**Results for crystals of space group P2_1 that contain silicon: lattice parameter c, lattice parameter b and mean nearest-neighbour distance**

The table below gives the lattice parameter c, lattice parameter b and mean nearest-neighbour distance of 8 crystals of space group P2_1 that contain silicon, as calculated with LDA in SIESTA 5.4.2.

```
crystal	c (Å)	b (Å)	mean nearest-neighbour distance (Å)
CoNiSi2	4.3921	4.39	2.30
Co2SiGe	4.4627	4.45	2.31
CoIrSi2	4.5497	4.57	2.34
CoPdSi2	4.5784	4.58	2.37
CoPtSi2	4.6956	4.61	2.34
NiPdSi2	4.6091	4.80	2.39
Mg2SiGeN4	6.5420	5.05	1.85
NiPdSiGe	6.7177	5.94	2.34
```

The largest lattice parameter c in the table is found for NiPdSiGe (6.7177 Å), and the smallest for CoNiSi2 (4.3921 Å). Where the lattice parameter c is larger, the lattice parameter b is mostly larger too. This does not hold for CoPtSi2 and NiPdSi2. The lattice parameter c of CoPtSi2 is larger (4.6956 Å against 4.6091 Å), but its lattice parameter b is smaller, at 4.61 Å against 4.80 Å. When one element is exchanged for heavier members of the same group, as in CoNiSi2 4.3921 Å, CoPdSi2 4.5784 Å, CoPtSi2 4.6956 Å, the lattice parameter c rises at each step. For the 5 crystals that contain cobalt, the mean lattice parameter c is 4.5357 Å. For the remaining ones, it is 5.9563 Å.